Calculations with Quantum ESPRESSO at the PBEsol level have now been completed for 11 crystals that contain oxygen, and the table gives their formation energy and minimum direct gap.

| crystal | formation energy (eV/atom) | minimum direct gap (eV) |
|---|---|---|
| TaCuO3 (R-3c) | -2.07 | 0.81 |
| Ca2ZrHfO6 (Fm-3m) | -3.27 | 3.49 |
| NbInPb2O6 (P4/mmm) | -1.79 | 1.69 |
| Zn5CdO6 (P3m1) | -1.37 | 0.16 |
| BaSrPb2O6 (Imm2) | -1.80 | 0.39 |
| SrHf2PbO6 (I-42m) | -3.03 | 3.45 |
| SrTi2SnO6 (Fm-3m) | -2.79 | 1.54 |
| Si2GeSnO8 (Pm) | -2.18 | 2.30 |
| GaInO3 (R3) | -1.72 | 1.86 |
| ZrSn3O8 (P2) | -2.16 | 2.40 |
| Na3AgO (Pm-3m) | -0.62 | 0.56 |

Among these crystals, Na3AgO has the highest formation energy (-0.62 eV/atom) and Ca2ZrHfO6 the lowest (-3.27 eV/atom). In general, the minimum direct gap is smaller where the formation energy is higher, with some exceptions. Against this trend, GaInO3 has a higher formation energy than TaCuO3 (-1.72 eV/atom and -2.07 eV/atom), but its minimum direct gap of 1.86 eV is larger than the 0.81 eV of TaCuO3. One more exception appears for ZrSn3O8 and SrTi2SnO6. Even though ZrSn3O8 has the higher formation energy, -2.16 eV/atom versus -2.79 eV/atom for SrTi2SnO6, the minimum direct gap of ZrSn3O8 is larger, with 2.40 eV versus 1.54 eV.